# Calculated net spin moments per atom for crystals with the cubic perovskite structure

I ran PW91 calculations in FLEUR on 9 crystals with the cubic perovskite structure, and the table below collects their net spin moments per atom. Before these calculations, all structures were relaxed with PBEsol. The mean atomic mass is not a calculated result. It follows directly from the formula.

| crystal | mean atomic mass (u) | net moment per atom (μB) |
|---|---|---|
| NaMnH3 | 16.2 | 0.000 |
| KMnH3 | 19.4 | 0.000 |
| RbMnH3 | 28.7 | 0.000 |
| CsMnH3 | 38.2 | 0.000 |
| SrRuO3 | 47.3 | 0.358 |
| BaFeO3 | 48.2 | 0.697 |
| LaCoO3 | 49.2 | 0.267 |
| BiFeO3 | 62.6 | 0.538 |
| RuPbO3 | 71.3 | 0.299 |

The 5 crystals that contain oxygen have a mean net spin moment per atom of 0.432 μB. The others average 0.000 μB. I see a tendency for a larger net spin moment per atom to go with a higher mean atomic mass. It is not without exceptions.

BaFeO3 and RuPbO3 do not fit the tendency. With 0.697 μB against 0.299 μB, BaFeO3 has the larger net spin moment per atom, while its mean atomic mass of 48.2 u is lower than the 71.3 u of RuPbO3. I find another exception in SrRuO3 and LaCoO3: SrRuO3 has the larger net spin moment per atom of the two (0.358 μB versus 0.267 μB) and still shows a lower mean atomic mass (47.3 u versus 49.2 u).